Point defects in crystals that contain manganese and their maximum atomic spin moment and density of states near the Fermi level

The calculations used WC in FLEUR and cover 10 point defects in crystals that contain manganese. For each, the table gives the maximum atomic spin moment and density of states near the Fermi level. The crystal structures had been relaxed beforehand with a different method, PBEsol.

```
crystal	crystal structure	defect	max. spin moment of an atom (μB)	DOS within 0.4 eV of the Fermi level (states/eV per atom)
MnPtSb	P4_2/mmc	25% Cu	4.00	0.5
MnNi2Sn	Heusler	25% In	3.45	0.7
MnRhAs	P-62m	16.7% Cu	3.28	0.6
MnAlNi2	Heusler	25% Cr	3.13	0.8
Mn2PtRuP2	Pmn2_1	25% Co	3.05	0.5
MnFeCo3Ni3	P-4m2	16.7% Cu	2.82	1.1
MnAlCo2	Heusler	25% Ni	2.78	0.5
MnCo4Ni3	P-4m2	25% Fe	2.69	1.2
MnCoP	Pnma	25% B	2.59	0.7
MnAlGe	P4/nmm	25% Co	1.64	0.5
```

A similar maximum atomic spin moment does not guarantee a similar density of states near the Fermi level. MnFeCo3Ni3 with 16.7% Cu and MnAlCo2 with 25% Ni have a maximum atomic spin moment of 2.82 μB and 2.78 μB but a density of states near the Fermi level of 1.1 states/eV per atom and 0.5 states/eV per atom. In this table, the maximum atomic spin moment and the density of states near the Fermi level show no clear relation. Averaged over the 4 crystals that contain nickel, the density of states near the Fermi level is 0.9 states/eV per atom, against 0.6 states/eV per atom for the rest.